### Elastic constant C12, transverse speed of sound and elastic constant C11 for a set of crystals that contain copper

The table below lists the elastic constant C12, transverse speed of sound and elastic constant C11 of 11 crystals that contain copper, all calculated with r2SCAN in VASP 6.6.1.

<table>
<tr><th>crystal</th><th>structure</th><th>C12 (GPa)</th><th>transverse speed of sound (km/s)</th><th>C11 (GPa)</th></tr>
<tr><td>Al2Cu</td><td>antifluorite</td><td>70</td><td>3.9</td><td>179.24</td></tr>
<tr><td>Mg2AlCuS4</td><td>I-42m</td><td>60</td><td>3.1</td><td>90.92</td></tr>
<tr><td>Al2Cu</td><td>I4/mcm</td><td>86</td><td>3.1</td><td>189.05</td></tr>
<tr><td>AlCuO2</td><td>R-3m</td><td>81</td><td>4.2</td><td>323.81</td></tr>
<tr><td>AlCd2CuSe4</td><td>I-4</td><td>52</td><td>2.0</td><td>79.49</td></tr>
<tr><td>GaCuSe2</td><td>I-42d</td><td>56</td><td>2.4</td><td>97.49</td></tr>
<tr><td>InCuTe2</td><td>I-42d</td><td>41</td><td>1.9</td><td>67.97</td></tr>
<tr><td>Cu2S</td><td>Pn-3m</td><td>71</td><td>0.6</td><td>74.58</td></tr>
<tr><td>Cu2HgI4</td><td>I-42m</td><td>20</td><td>1.2</td><td>30.07</td></tr>
<tr><td>CuPd2Sn</td><td>P4/mmm</td><td>125</td><td>2.2</td><td>203.79</td></tr>
<tr><td>TlCuTe2</td><td>P-4m2</td><td>27</td><td>1.6</td><td>69.39</td></tr>
</table>

The data suggest that the transverse speed of sound tends to increase with the elastic constant C11, even if not every crystal follows this. One exception concerns CuPd2Sn and Mg2AlCuS4. The elastic constant C11 is higher for CuPd2Sn (203.79 GPa) than for Mg2AlCuS4 (90.92 GPa), while the transverse speed of sound of CuPd2Sn, at 2.2 km/s, is lower than that of Mg2AlCuS4, at 3.1 km/s. For the 5 crystals that contain aluminium, the average transverse speed of sound comes to 3.3 km/s, against 1.6 km/s for the remaining crystals.